This table covers 10 crystals of space group P6_3/mmc. Its columns give the elastic constant C33, minimum optical phonon frequency, volume per atom and elastic constant C13, computed with PBE using GPAW.

| crystal | C33 (GPa) | min. optical phonon at Γ (cm⁻¹) | volume per atom (Å³) | C13 (GPa) |
|---|---|---|---|---|
| Nb2BP | 392.83 | 132 | 14.15 | 144 |
| ScN | 353.12 | 235 | 13.48 | 89 |
| NaNbS2 | 138.43 | 52 | 18.03 | 36 |
| BaAl2P2 | 122.55 | 43 | 24.64 | 31 |
| CaReH9 | 98.46 | −174 | 8.28 | 24 |
| AlInTe3 | 88.32 | −79 | 32.27 | 24 |
| SrReH9 | 83.61 | 52 | 9.16 | 23 |
| NaLiS2 | 58.78 | −54 | 19.89 | 13 |
| NaLiSe2 | 49.98 | −41 | 23.30 | 12 |
| K3Bi | 24.97 | 27 | 46.01 | 3 |

In the table, Nb2BP has the highest elastic constant C33. That value is 392.83 GPa. At the other end sits K3Bi, with 24.97 GPa. Put the elastic constant C33 next to the elastic constant C13. Where the elastic constant C33 is higher, the elastic constant C13 is mostly higher as well. Volumes from PBE are usually slightly too large. So the densities are slightly too low. If you see a negative phonon frequency below, read it as imaginary. Imaginary frequencies mean the structure is not stable. It would not stay in this form.